The values in the table below are the effective hole mass and effective electron mass of 10 crystals of space group P3m1, calculated with rSCAN using GPAW. The geometries come from an earlier relaxation with PBEsol, not from these calculations. Unlike the other columns, the mean atomic mass was not calculated but simply taken from the formula.

| crystal | mean atomic mass (u) | hole mass (mₑ) | electron mass (mₑ) |
|---|---|---|---|
| AlBPN | 20.69 | 0.374 | 0.423 |
| Si4SnC5 | 29.11 | 0.593 | 0.414 |
| YAl4BN6 | 24.31 | 0.968 | 0.386 |
| AlGa2AsP2 | 50.55 | 0.255 | 0.377 |
| Al2AsP | 39.96 | 0.381 | 0.334 |
| YAlN2 | 35.98 | 1.958 | 0.267 |
| AlGa2N3 | 34.74 | 0.486 | 0.222 |
| Zn3SeS2 | 56.54 | 0.368 | 0.177 |
| AlGaSbAs | 73.35 | 0.171 | 0.154 |
| AlGaInAs3 | 72.72 | 0.142 | 0.057 |

No crystal in the table has an effective hole mass above that of YAlN2, which is 1.958 mₑ, or below that of AlGaInAs3, which is 0.142 mₑ. The effective hole mass and the mean atomic mass broadly run against each other here, so that a larger effective hole mass usually comes with a lower mean atomic mass. An example that does not follow the pattern is YAlN2, whose effective hole mass of 1.958 mₑ exceeds the 0.374 mₑ of AlBPN, while the mean atomic mass of YAlN2 (35.98 u) is higher than that of AlBPN (20.69 u). AlBPN and Zn3SeS2 have nearly the same effective hole mass, 0.374 mₑ and 0.368 mₑ, yet their mean atomic masses differ clearly, at 20.69 u and 56.54 u. The 4 crystals that contain nitrogen have a mean effective hole mass of 0.947 mₑ, while the others average 0.318 mₑ.